# A table of films that contain germanium with their work function and density of states near the Fermi level

The following table collects the work function and density of states near the Fermi level for 18 films that contain germanium. Every entry comes from a calculation with r2SCAN+SOC in the unnamed plane-wave code. All crystal structures were first relaxed with PBEsol, and the calculations were then done on those structures.

```json
[
  {"crystal": "Li4MgHg2Ge(11-20)", "crystal structure": "R3m", "film": "9.1 Å", "work function (eV)": 3.60, "DOS within 0.2 eV of the Fermi level (states/eV per atom)": 0.23},
  {"crystal": "Pt4SiGe(100)", "crystal structure": "C2/m", "film": "10.0 Å", "work function (eV)": 4.94, "DOS within 0.2 eV of the Fermi level (states/eV per atom)": 0.27},
  {"crystal": "Ge2SnPb2C(100)", "crystal structure": "I-4m2", "film": "6.2 Å", "work function (eV)": 4.26, "DOS within 0.2 eV of the Fermi level (states/eV per atom)": 0.29},
  {"crystal": "GePb2C(11-20)", "crystal structure": "R3m", "film": "6.1 Å", "work function (eV)": 3.45, "DOS within 0.2 eV of the Fermi level (states/eV per atom)": 0.34},
  {"crystal": "Pt4Si2GeSn(100)", "crystal structure": "–", "film": "7 Å, Sn at the surface", "work function (eV)": 4.79, "DOS within 0.2 eV of the Fermi level (states/eV per atom)": 0.36},
  {"crystal": "W3Si4Ge2(100)", "crystal structure": "C2/m", "film": "6.0 Å", "work function (eV)": 4.98, "DOS within 0.2 eV of the Fermi level (states/eV per atom)": 0.36},
  {"crystal": "Ga5Pt6Ge(110)", "crystal structure": "–", "film": "10 Å, Ge at the surface", "work function (eV)": 4.90, "DOS within 0.2 eV of the Fermi level (states/eV per atom)": 0.37},
  {"crystal": "W2Si3Ge(010)", "crystal structure": "Cmmm", "film": "11.9 Å", "work function (eV)": 4.52, "DOS within 0.2 eV of the Fermi level (states/eV per atom)": 0.37},
  {"crystal": "Pt4Si2GePb(100)", "crystal structure": "–", "film": "7 Å, Pb at the surface", "work function (eV)": 4.48, "DOS within 0.2 eV of the Fermi level (states/eV per atom)": 0.38},
  {"crystal": "W3Si5Ge(010)", "crystal structure": "Fmm2", "film": "13.7 Å", "work function (eV)": 4.28, "DOS within 0.2 eV of the Fermi level (states/eV per atom)": 0.39},
  {"crystal": "RhGe(001)", "crystal structure": "Pnma", "film": "16.1 Å", "work function (eV)": 4.66, "DOS within 0.2 eV of the Fermi level (states/eV per atom)": 0.39},
  {"crystal": "LaPt2SiGe(010)", "crystal structure": "–", "film": "11 Å, La at the surface", "work function (eV)": 4.07, "DOS within 0.2 eV of the Fermi level (states/eV per atom)": 0.40},
  {"crystal": "La3Lu2Pt10Si5Ge5(010)", "crystal structure": "–", "film": "11 Å, Lu at the surface", "work function (eV)": 4.51, "DOS within 0.2 eV of the Fermi level (states/eV per atom)": 0.44},
  {"crystal": "La3Sc2Pt10Si5Ge5(010)", "crystal structure": "–", "film": "11 Å, Sc at the surface", "work function (eV)": 4.56, "DOS within 0.2 eV of the Fermi level (states/eV per atom)": 0.46},
  {"crystal": "ThCu2Ge2(100)", "crystal structure": "–", "film": "8 Å, Cu at the surface", "work function (eV)": 4.11, "DOS within 0.2 eV of the Fermi level (states/eV per atom)": 0.47},
  {"crystal": "ZrPtGe2(010)", "crystal structure": "Pmn2_1", "film": "6.2 Å", "work function (eV)": 3.94, "DOS within 0.2 eV of the Fermi level (states/eV per atom)": 0.53},
  {"crystal": "Ta7Ge2C5(11-20)", "crystal structure": "–", "film": "11 Å, Ge at the surface", "work function (eV)": 4.89, "DOS within 0.2 eV of the Fermi level (states/eV per atom)": 0.67},
  {"crystal": "Ni4SiGe(100)", "crystal structure": "Pmn2_1", "film": "3.7 Å", "work function (eV)": 4.77, "DOS within 0.2 eV of the Fermi level (states/eV per atom)": 0.96}
]
```

Reading down the work function column, W3Si4Ge2(100) has the largest value at 4.98 eV, and GePb2C(11-20) has the smallest at 3.45 eV. The density of states near the Fermi level and the work function do not seem to follow each other here in any clear way. Among the crystals, 3 contain lead. Their work function averages 4.06 eV, and that of the other crystals averages 4.50 eV.